Listed here are 17 films with (11-20) faces with their electron affinity, ionisation energy and band gap. The values come from calculations with LDA, run in GPAW. The crystal structures had been relaxed with PBE before these calculations.

<table>
<tr><th>crystal</th><th>crystal structure</th><th>film</th><th>electron affinity (eV)</th><th>ionisation energy (eV)</th><th>band gap (eV)</th></tr>
<tr><td>BN(11-20)</td><td>wurtzite</td><td>8.9 Å</td><td>3.23</td><td>6.940</td><td>3.71</td></tr>
<tr><td>Li2WGeO6(11-20)</td><td>R-3</td><td>10.1 Å</td><td>4.82</td><td>6.885</td><td>2.06</td></tr>
<tr><td>ZnS(11-20)</td><td>wurtzite</td><td>5.8 Å</td><td>3.93</td><td>6.476</td><td>2.54</td></tr>
<tr><td>KNaCl2(11-20)</td><td>R-3m</td><td>4.3 Å</td><td>1.98</td><td>6.435</td><td>4.46</td></tr>
<tr><td>CdS(11-20)</td><td>–</td><td>8 Å, S at the surface</td><td>4.71</td><td>6.401</td><td>1.69</td></tr>
<tr><td>CdZnS2(11-20)</td><td>R3m</td><td>4.0 Å</td><td>3.92</td><td>6.351</td><td>2.43</td></tr>
<tr><td>CdHg2S3(11-20)</td><td>P3m1</td><td>4.2 Å</td><td>4.44</td><td>5.947</td><td>1.50</td></tr>
<tr><td>MgZnO2(11-20)</td><td>R3m</td><td>4.9 Å</td><td>3.93</td><td>5.877</td><td>1.94</td></tr>
<tr><td>AlGaInAs3(11-20)</td><td>P3m1</td><td>4.2 Å</td><td>3.71</td><td>5.425</td><td>1.72</td></tr>
<tr><td>CuCl(11-20)</td><td>wurtzite</td><td>7.7 Å</td><td>4.05</td><td>5.418</td><td>1.37</td></tr>
<tr><td>AlGaPN(11-20)</td><td>P3m1</td><td>8.9 Å</td><td>4.87</td><td>5.339</td><td>0.47</td></tr>
<tr><td>InSb(11-20)</td><td>wurtzite</td><td>7.0 Å</td><td>4.28</td><td>5.002</td><td>0.72</td></tr>
<tr><td>SnGeSiC(11-20)</td><td>P3m1</td><td>3.7 Å</td><td>4.26</td><td>4.988</td><td>0.73</td></tr>
<tr><td>TiHgN2(11-20)</td><td>P3m1</td><td>6.9 Å</td><td>3.47</td><td>4.911</td><td>1.44</td></tr>
<tr><td>GaInSb2(11-20)</td><td>R3m</td><td>6.8 Å</td><td>4.54</td><td>4.721</td><td>0.18</td></tr>
<tr><td>Si3Sn(11-20)</td><td>P3m1</td><td>12.2 Å, H-capped</td><td>3.80</td><td>4.547</td><td>0.75</td></tr>
<tr><td>CaGa2Sb2(11-20)</td><td>R-3m</td><td>8.7 Å</td><td>3.95</td><td>4.105</td><td>0.15</td></tr>
</table>

KNaCl2(11-20) shows the largest band gap in the table (4.46 eV), while CaGa2Sb2(11-20) shows the smallest (0.15 eV). Crystals with a higher ionisation energy tend to have a larger band gap as well.

Compared with TiHgN2(11-20), AlGaPN(11-20) has a higher ionisation energy, 5.339 eV against 4.911 eV. Even so, its band gap of 0.47 eV is smaller than that of TiHgN2(11-20), 1.44 eV. Split by whether they contain antimony, the crystals give mean band gaps of 0.35 eV for the 3 that do and 1.92 eV for the others.